## Calculated transverse speed of sound, mean nearest-neighbour distance and Young's modulus of crystals of space group Cm

For 11 crystals of space group Cm we calculated the transverse speed of sound, mean nearest-neighbour distance and Young's modulus with PBEsol, using VASP. The results are collected in the table below.

```
crystal      transverse speed of sound (km/s)  mean nearest-neighbour distance (Å)  Young's modulus (GPa)
Tl2Bi2Te3Se                               1.6                               3.0891                     52
Cd4SeS3                                   1.8                               2.5396                     45
Zn3CdSe4                                  2.1                               2.4662                     62
AlGaIn2As3P                               2.7                               2.4657                     88
Ga4Sb2AsP                                 2.7                               2.4599                     95
Al4SbAs2P                                 3.2                               2.4391                     95
Ga4InP5                                   3.3                               2.3688                    120
Al2GaPN2                                  4.6                               1.9825                    201
ScAlO3                                    4.5                               1.8659                    191
ZrWMoO8                                   2.1                               1.8103                     46
MgSiO3                                    3.4                               1.7443                    100
```

Broadly speaking, the transverse speed of sound follows the Young's modulus: where one is higher, the other is usually higher. The comparison of Tl2Bi2Te3Se with Cd4SeS3 runs counter to this trend. Although Tl2Bi2Te3Se has the higher Young's modulus of the two (52 GPa against 45 GPa), its transverse speed of sound is lower (1.6 km/s against 1.8 km/s).